Single layers, mean nearest-neighbour distance and ionisation energy

I ran RPBE calculations in SIESTA 5.4.2 for 18 single layers, and the table collects their mean nearest-neighbour distance and ionisation energy.

```
crystal       mean nearest-neighbour distance (Å)  ionisation energy (eV)
CdF2                                         2.31                   8.610
CrCl3                                        2.39                   6.670
CaPb3I8                                      3.27                   6.567
CrBr3                                        2.55                   6.213
CoCl2                                        2.48                   6.119
SnSe2                                        2.79                   6.035
Sn2Se3S                                      2.72                   6.033
InTeI                                        2.82                   6.007
BN                                           1.46                   5.831
Zr2Se3S                                      2.65                   5.670
CrI3                                         2.79                   5.642
Bi2Sb4Te3Se6                                 2.95                   5.600
Bi2As4Te3Se6                                 2.79                   5.585
Ge2Se3S                                      2.56                   5.557
TaReS4                                       2.43                   5.478
SnS                                          2.79                   4.375
SnSe                                         2.93                   4.224
CdPb3O4                                      2.30                   3.865
```

Of all entries, CaPb3I8 has the largest mean nearest-neighbour distance, at 3.27 Å, and BN has the smallest, at 1.46 Å. Ionisation energy does not follow mean nearest-neighbour distance in any obvious way in these data. CdF2 and CdPb3O4 are close in mean nearest-neighbour distance, at 2.31 Å and 2.30 Å, yet their ionisation energies are 8.610 eV and 3.865 eV.